This table collects 13 films with (110) faces together with their minimum direct gap and ionisation energy. The values come from calculations with PBEsol+D3, run in GPAW 26.7.0. The crystal structures themselves come from an earlier relaxation with PBEsol, a separate method.

| crystal | crystal structure | film | minimum direct gap (eV) | ionisation energy (eV) |
|---|---|---|---|---|
| GaSb(110) | zinc blende | 17.3 Å | 0.57 | 4.50 |
| InSb(110) | – | 9 Å, Sb at the surface | 0.81 | 4.57 |
| In2SbAs(110) | – | 9 Å, As at the surface | 0.64 | 4.74 |
| Cu4SeO(110) | P-43m | 13.2 Å | 0.46 | 4.96 |
| SiC(110) | zinc blende | 9.2 Å, H-capped | 1.97 | 5.01 |
| BPC2(110) | – | 11 Å, B at the surface | 0.40 | 5.06 |
| BAs(110) | zinc blende | 8.5 Å | 1.28 | 5.09 |
| ZnSnP2(110) | I-42d | 7.9 Å | 1.11 | 5.17 |
| Na2ZnGeO4(110) | C222_1 | 10.9 Å | 2.68 | 5.50 |
| BP(110) | zinc blende | 12.8 Å | 1.40 | 5.51 |
| GaN(110) | zinc blende | 7.9 Å | 1.75 | 5.82 |
| ZnS(110) | zinc blende | 9.5 Å | 2.38 | 6.03 |
| MgSe(110) | zinc blende | 12.6 Å | 2.64 | 6.36 |

- Of all the crystals in the table, Na2ZnGeO4(110) has the largest minimum direct gap, 2.68 eV, and BPC2(110) has the smallest, 0.40 eV.
- There is a tendency here: a higher ionisation energy usually goes along with a larger minimum direct gap.
- The trend is not followed by BPC2(110) and InSb(110). The ionisation energy of BPC2(110) is higher (5.06 eV, against 4.57 eV for InSb(110)), while the minimum direct gap of BPC2(110), at 0.40 eV, is smaller than the 0.81 eV of InSb(110).
- SiC(110) and BPC2(110) are close in ionisation energy, 5.01 eV against 5.06 eV, yet they differ clearly in minimum direct gap, 1.97 eV against 0.40 eV.